We consider 6 films that contain copper. Their mean nearest-neighbour distance and surface energy, given in the table, are results of rigid-ion Morse calculations carried out in LAMMPS 22 Jul 2025.

| crystal | crystal structure | film | mean nearest-neighbour distance (Å) | surface energy (J/m²) |
|---|---|---|---|---|
| SrFeCuO3(010) | Amm2 | 7.9 Å | 1.945 | 1.39 |
| CuScO2(11-20) | R-3m | 9.6 Å | 1.915 | 1.16 |
| LiCuO(110) | I4/mmm | 12.0 Å | 1.896 | 0.32 |
| ScAlCu2O4(11-20) | P-3m1 | 6.0 Å | 1.859 | 1.01 |
| Cu2O(111) | Pn-3m | 7.3 Å | 1.838 | 0.73 |
| AlCuO2(11-20) | P6_3/mmc | 7.2 Å | 1.815 | 1.49 |

The surface energy ranges from 0.32 J/m² for LiCuO(110) to 1.49 J/m² for AlCuO2(11-20). For these crystals, knowing the mean nearest-neighbour distance tells us little about the surface energy.